# Results for crystals of space group Pm-3n: volume per atom and density

The following 10 crystals of space group Pm-3n were calculated with LDA in VASP, and the table gives their volume per atom and density. The mean atomic mass requires no calculation beyond the formula of each crystal.

```
crystal,volume per atom (Å³),density (g/cm³),mean atomic mass (u)
Ca,38.35,1.74,40.1
Te,27.22,7.78,127.6
Ta,17.73,16.95,180.9
Ta3Au,17.00,18.07,185.0
Al,16.23,2.76,27.0
W,15.75,19.38,183.8
Ir,14.49,22.03,192.2
V,12.84,6.59,50.9
Ni,10.24,9.52,58.7
B,5.95,3.02,10.8
```

Ir has the highest density in this set (22.03 g/cm³). The lowest value is that of Ca (1.74 g/cm³). The density and the mean atomic mass broadly rise together: a higher density usually comes with a higher mean atomic mass. A counterexample is B against Ca: its density is higher (3.02 g/cm³ against 1.74 g/cm³), but its mean atomic mass of 10.8 u is lower than the 40.1 u of Ca. Ca is the less dense of the two although its atoms are heavier than those of B. The reason is its larger volume per atom, 38.35 Å³ against 5.95 Å³. Since density is mean atomic mass divided by volume per atom, this accounts for the difference.